For 10 crystals of space group P3m1, the density and mean nearest-neighbour distance were calculated with PBE using VASP 6.6.1, and the table gives the results.

| crystal | density (g/cm³) | mean nearest-neighbour distance (Å) |
|---|---|---|
| SrLiLaNb3O9 | 5.516 | 2.12 |
| Cd3TeSe2 | 5.405 | 2.71 |
| Zn6TeSe2S3 | 4.697 | 2.42 |
| AlGaIn2As3P | 4.684 | 2.52 |
| Ba2Zr2TiPbO9 | 6.631 | 2.17 |
| In2Ag3Au3Sn | 9.992 | 2.77 |
| TaNb3SiC3 | 8.625 | 2.27 |
| Rb5Au3 | 3.691 | 3.44 |
| Li3Ag3AsP | 5.469 | 2.60 |
| MgBeO2 | 2.822 | 1.75 |

Across the table, the mean nearest-neighbour distance says little about the density.

Such calculations leave open whether all of these crystals can be made. A few exist only on paper.